**The transverse speed of sound, lattice parameter b and lattice parameter c of crystals of space group F222 that contain silicon**

Using UPET with PET-OMAD-S, the transverse speed of sound, lattice parameter b and lattice parameter c were computed for 8 crystals of space group F222 that contain silicon. The table below summarises the results.

```
crystal     transverse speed of sound (km/s)   b (Å)   c (Å)
ZrHfSi4                                 3.51  8.5282  8.9589
HfTaSi4                                 3.57  8.3906  8.7431
TiTaSi2Ge2                              3.66  8.4354  8.6401
HfTiSi4                                 3.80  8.3656  8.7299
HfNbSi4                                 3.89  8.4001  8.7642
TiNbSi2Ge2                              4.06  8.4396  8.6712
TiVSi2Ge2                               4.25  8.2477  8.5207
TiNbSi4                                 4.75  8.2591  8.5753
```

Crystals with a higher transverse speed of sound tended to have a smaller lattice parameter c. This tendency did not hold for HfNbSi4 and TiTaSi2Ge2. Although HfNbSi4 had the higher transverse speed of sound (3.89 km/s against 3.66 km/s), its lattice parameter c of 8.7642 Å was larger than the 8.6401 Å of TiTaSi2Ge2. Splitting the table gave a mean transverse speed of sound of 3.69 km/s for the 4 crystals that contain hafnium and of 4.18 km/s for the others.